Using ABINIT with PBEsol, we calculated the band gaps of 17 crystals that contain magnesium. The table summarises these values. We take the crystal structures as relaxed earlier with PBE. We should keep in mind that the mean atomic mass comes from the formula alone, not from the calculations.

```
crystal               mean atomic mass (u)  band gap (eV)
MgSiO3 (R-3)                         20.08          5.607
SrMgF4 (P4/mmm)                      31.32          5.531
MgGeO3 (R-3)                         28.99          3.591
MgSiN2 (I-42d)                       20.10          3.346
MgO (wurtzite)                       20.15          3.311
MgO (Pm-3n)                          20.15          2.796
Mg2Zn2TeSe3 (Fmm2)                   67.99          1.418
MgSiP2 (I-42d)                       28.58          1.247
MgSiAs2 (I-42d)                      50.56          1.168
MgZn3O4 (Cm)                         35.56          1.162
SrMgZnN2 (P2/m)                      41.06          0.972
MgZn4O5 (R3m)                        36.58          0.894
Mg2Cd6Se5S3 (Cm)                     75.88          0.793
MgZnCd6Se5S3 (Cm)                    78.45          0.707
Mg2Pb (antifluorite)                 85.27          0.000
MgPb3 (P-6m2)                       161.48          0.000
MgSi3 (P-6m2)                        27.14          0.000
```

- Consider MgSiN2 3.346 eV, MgSiP2 1.247 eV, MgSiAs2 1.168 eV. Here a single element is replaced by the one below it in the same group, and each time the band gap decreases.
- Crystals with a larger band gap mostly have a lower mean atomic mass, although this is a tendency rather than a strict rule.
- Compare Mg2Zn2TeSe3 with MgSi3. Although the band gap of Mg2Zn2TeSe3 (1.418 eV) is larger than that of MgSi3 (0.000 eV), the mean atomic mass of Mg2Zn2TeSe3 (67.99 u) is higher than that of MgSi3 (27.14 u).